This entry collects 7 films with (10-10) faces. For each one I list the electron affinity, ionisation energy and band gap, calculated in GPAW 26.7.0 at the HSE06@PBE level. Geometries: relaxed earlier with PBE, then kept fixed for these calculations.

```
crystal         crystal structure    film  electron affinity (eV)  ionisation energy (eV)  band gap (eV)
HgTe(10-10)                P3_121  10.9 Å                    4.04                     5.5          1.473
CdTe(10-10)              wurtzite  16.2 Å                    4.04                     5.7          1.687
CsTlI2(10-10)               P-3m1  18.0 Å                    2.51                     6.1          3.552
MgTe(10-10)              wurtzite  12.0 Å                    3.12                     6.3          3.186
MgCdSe2(10-10)             P6_3mc   7.5 Å                    4.17                     6.4          2.237
GaN(10-10)               wurtzite   8.4 Å                    3.88                     6.5          2.644
SiO2(10-10)                P3_121  15.9 Å                    4.40                     8.8          4.391
```

On the whole the ionisation energy goes up with the band gap, with some exceptions. I note CsTlI2(10-10) as an exception. Against MgCdSe2(10-10), it has the larger band gap (3.552 eV against 2.237 eV), while its ionisation energy is lower (6.1 eV against 6.4 eV). The 3 crystals that contain tellurium have a mean band gap of 2.115 eV, the others one of 3.206 eV.